Using SIESTA with vdW-DF-cx, I calculated the volume per atom and minimum direct gap of 13 crystals that contain zinc, as listed below. The mean atomic mass was not a result of the calculations but followed from the formula.

| crystal | structure | mean atomic mass (u) | volume per atom (Å³) | minimum direct gap (eV) |
|---|---|---|---|---|
| Zn2CdS3 | P3m1 | 56.6 | 21.60 | 1.566 |
| Zn5SeS4 | R3m | 53.4 | 20.07 | 1.747 |
| ZnCl2 | P4_2/nmc | 45.4 | 24.52 | 3.866 |
| CaZnTeSe | R3m | 78.0 | 31.48 | 1.797 |
| ZnPbS2 | Cm | 84.2 | 23.53 | 1.777 |
| MgZnTe2 | R3m | 86.2 | 31.92 | 1.398 |
| Mg2ZnCdO4 | P3m1 | 36.3 | 13.25 | 0.801 |
| Sr2ZnCu2S2O2 | I4/mmm | 51.5 | 15.58 | 1.348 |
| Mg2Zn3Te4Se | R3m | 83.4 | 29.07 | 0.819 |
| Zn2GaCuTe4 | I-42m | 96.8 | 27.95 | 0.666 |
| CdZnS2 | P-4m2 | 60.5 | 22.00 | 1.567 |
| MgZn5O6 | Cm | 37.3 | 12.01 | 1.256 |
| ZnCdSe2 | R3m | 83.9 | 25.41 | 0.803 |

The smallest minimum direct gap belonged to Zn2GaCuTe4 (0.666 eV) and the largest minimum direct gap to ZnCl2 (3.866 eV). Across these crystals, knowing the volume per atom told little about the minimum direct gap.